**Band gap, lattice parameter a and formation energy of crystals with the wurtzite structure**

Listed below are band gap, lattice parameter a and formation energy of 9 crystals with the wurtzite structure. All values were calculated with revTPSS using VASP 6.6.1.

| crystal | band gap (eV) | a (Å) | formation energy (eV/atom) |
|---|---|---|---|
| GeSn | 0.0 | 4.3294 | 0.0312 |
| InN | 0.0 | 3.5719 | 0.1139 |
| SiSn | 0.2 | 4.2344 | 0.1649 |
| InP | 0.7 | 4.1804 | -0.1558 |
| CdSe | 0.8 | 4.3589 | -0.5487 |
| CdTe | 0.9 | 4.6332 | -0.3583 |
| BAs | 1.0 | 3.3665 | -0.0016 |
| CdS | 1.3 | 4.1886 | -0.5687 |
| GaN | 1.7 | 3.1967 | -0.4946 |

In the series CdS 1.3 eV, CdSe 0.8 eV, CdTe 0.9 eV, one element moves down its group, and the band gap does not change in one direction. Broadly, band gap falls as formation energy rises. An exception is BAs. Its formation energy, -0.0016 eV/atom, is higher than that of CdSe, -0.5487 eV/atom, but its band gap, 1.0 eV, is larger than the 0.8 eV of CdSe.